### Computed values for crystals that contain iron: maximum atomic spin moments

Calculated maximum atomic spin moments are given for 20 crystals that contain iron. The calculations were done with r2SCAN+rVV10 in VASP. Before these calculations, the structures had been relaxed with PBE. The mean atomic mass is fixed by the formula. It is not obtained from the calculations.

| crystal | structure | max. spin moment of an atom (μB) | mean atomic mass (u) |
|---|---|---|---|
| FeCoB2 | Amm2 | 1.6 | 34.10 |
| Fe5Si3 | P6_3/mcm | 2.3 | 45.44 |
| TaFe3 | Fm-3m | 2.8 | 87.12 |
| FeCo2Ni | R-3m | 2.8 | 58.10 |
| SrFeCO2 | P4/mmm | 2.9 | 37.49 |
| FeCoNi | Imm2 | 2.9 | 57.82 |
| FeNi | P4/mmm | 2.9 | 57.27 |
| FeCo | CsCl type | 3.1 | 57.39 |
| FeCoNiPt | Pmmm | 3.2 | 92.14 |
| FePd | P4/mmm | 3.2 | 81.13 |
| FePt | P4/mmm | 3.2 | 125.46 |
| Ga2FeTe4 | P-42m | 3.3 | 100.81 |
| Mn2FeCo9 | P4/mmm | 3.4 | 58.01 |
| FePd3 | Cu3Au type | 3.5 | 93.78 |
| Fe3Bi3S8 | R-3m | 3.6 | 75.07 |
| FeNiO2 | P4/mmm | 3.8 | 36.63 |
| MnFeNiPt | Pmmm | 3.8 | 91.14 |
| LiFeO2 | R3m | 4.1 | 23.70 |
| Ca2FeSbO6 | P2_1/m | 4.1 | 35.38 |
| Mn2FePd9 | P4/mmm | 4.2 | 93.63 |

Between maximum atomic spin moment and mean atomic mass, no clear connection appears in this table. The maximum atomic spin moment ranges from 1.6 μB for FeCoB2 to 4.2 μB for Mn2FePd9.